Density of states near the Fermi level and Fermi velocity of crystals of space group R-3m, calculated values

The following table reports calculated density of states near the Fermi level and Fermi velocity for 6 crystals of space group R-3m. The calculations were made with PBEsol+SOC, and VASP 6.6.1 was used throughout. These calculations start from structures that had been relaxed with PBEsol. The mean atomic mass given in the table is determined by the composition alone and does not derive from the calculations.

```json
[
  {"crystal": "TiTaC2", "DOS within 0.2 eV of the Fermi level (states/eV per atom)": 0.3, "mean Fermi velocity (×10⁵ m/s)": 6.7, "mean atomic mass (u)": 63},
  {"crystal": "InAu", "DOS within 0.2 eV of the Fermi level (states/eV per atom)": 0.4, "mean Fermi velocity (×10⁵ m/s)": 12.1, "mean atomic mass (u)": 156},
  {"crystal": "TiVC2", "DOS within 0.2 eV of the Fermi level (states/eV per atom)": 0.4, "mean Fermi velocity (×10⁵ m/s)": 4.2, "mean atomic mass (u)": 31},
  {"crystal": "ZrNbSi2", "DOS within 0.2 eV of the Fermi level (states/eV per atom)": 0.5, "mean Fermi velocity (×10⁵ m/s)": 3.8, "mean atomic mass (u)": 60},
  {"crystal": "ZrTaSi2", "DOS within 0.2 eV of the Fermi level (states/eV per atom)": 0.6, "mean Fermi velocity (×10⁵ m/s)": 4.2, "mean atomic mass (u)": 82},
  {"crystal": "ZrMoSi2", "DOS within 0.2 eV of the Fermi level (states/eV per atom)": 0.6, "mean Fermi velocity (×10⁵ m/s)": 3.5, "mean atomic mass (u)": 61}
]
```

The mean density of states near the Fermi level is 0.6 states/eV per atom for the 3 crystals that contain zirconium, as against 0.4 states/eV per atom for the rest of the table. Crystals with a higher Fermi velocity tend, on the whole, to have a lower density of states near the Fermi level. An exception is found in ZrTaSi2 and ZrNbSi2. The Fermi velocity of ZrTaSi2 is higher (4.2 ×10⁵ m/s against 3.8 ×10⁵ m/s), but its density of states near the Fermi level, at 0.6 states/eV per atom, is higher than that of ZrNbSi2, at 0.5 states/eV per atom.